The 7 films with (001) faces that contain tellurium considered here were each calculated with PBEsol, using VASP 6.6.1, and their mean nearest-neighbour distance and surface energy are collected in the table.

| crystal | crystal structure | film | mean nearest-neighbour distance (Å) | surface energy (J/m²) |
|---|---|---|---|---|
| PbTe(001) | rock salt | 9.7 Å | 3.1313 | 0.27 |
| EuTe(001) | rock salt | 15.9 Å | 3.1542 | 0.41 |
| PdPtTe4(001) | P2_1/c | 10.0 Å | 2.6789 | 0.44 |
| TiTe2(001) | Fd-3m | 8.1 Å | 2.6807 | 0.44 |
| Ag2Te(001) | P2_1/c | 3.8 Å | 2.6412 | 0.49 |
| ReTeS(001) | F-43m | 10.0 Å | 2.4538 | 0.65 |
| RuSbTe(001) | P2_1/c | 6.1 Å | 2.5295 | 0.95 |

With a surface energy of 0.95 J/m², RuSbTe(001) stands at the top of the set. PbTe(001) stands at the bottom, with 0.27 J/m². For most pairs of crystals in the table, the one with the larger mean nearest-neighbour distance has the lower surface energy. One departure from the trend concerns EuTe(001) and PbTe(001). With 3.1542 Å against 3.1313 Å, EuTe(001) has the larger mean nearest-neighbour distance, but its surface energy (0.41 J/m²) is higher than that of PbTe(001) (0.27 J/m²).